### Calculated density, lattice parameter a, maximum atomic spin moment and formation energy for crystals of space group Pm that contain oxygen

This table holds calculated density, lattice parameter a, maximum atomic spin moment and formation energy for 7 crystals of space group Pm that contain oxygen. The calculations used PBE and were run in VASP.

```
crystal	density (g/cm³)	a (Å)	max. spin moment of an atom (μB)	formation energy (eV/atom)
MnCrSO	4.54	5.89	4.2	-0.90
MgMnTeO	5.40	6.31	3.8	-0.96
NbV2MoO8	5.28	4.74	1.6	-2.31
TiV2WO8	5.97	4.69	1.5	-2.44
Hf2TiVO8	4.35	6.22	0.9	-3.06
Ce2LuYO6	7.30	6.00	0.9	-3.41
La3TiO6	6.03	6.33	0.6	-3.27
```

Where the formation energy is higher, the maximum atomic spin moment is mostly larger too. La3TiO6 does not follow this: its formation energy is higher than that of Ce2LuYO6 (−3.27 eV/atom against −3.41 eV/atom), yet its maximum atomic spin moment is smaller (0.6 μB against 0.9 μB). Crystals that contain titanium (3 of them) average 1.0 μB in maximum atomic spin moment, while the others average 2.6 μB.